Calculated shear modulus, band gap, bulk modulus and volume per atom for crystals that contain tellurium

We have now calculated the shear modulus, band gap, bulk modulus and volume per atom for 9 crystals that contain tellurium, using PBEsol in VASP, and the results are collected in the table.

```
crystal     structure  shear modulus (GPa)  band gap (eV)  bulk modulus (GPa)  volume per atom (Å³)
K3SbTe4         I-43m                    4            0.2                13.2                 37.05
BeTe        NiAs type                   22            0.0                73.2                 18.75
Cd4Te2SeS          Cm                   15            0.4                47.3                 30.21
Zn3TeSe2        P-3m1                   34            0.0                75.7                 19.75
PdTe        rock salt                   22            0.0               113.6                 20.87
AlGaCdTe4         I-4                   17            1.3                30.2                 31.63
Al2PbTe4         I422                   16            0.8                32.4                 30.97
Hg4Te3Se        P-43m                   14            0.0                44.0                 33.17
TaCu3Te3Se        R3m                   24            1.0                38.1                 24.43
```

Where the volume per atom is larger, the shear modulus is usually lower. A case that breaks the pattern is AlGaCdTe4 next to Cd4Te2SeS. Its volume per atom is larger, 31.63 Å³ compared with 30.21 Å³, and still its shear modulus is higher, 17 GPa compared with 15 GPa. At the top end of the shear modulus column is Zn3TeSe2 (34 GPa), and at the bottom end is K3SbTe4 (4 GPa).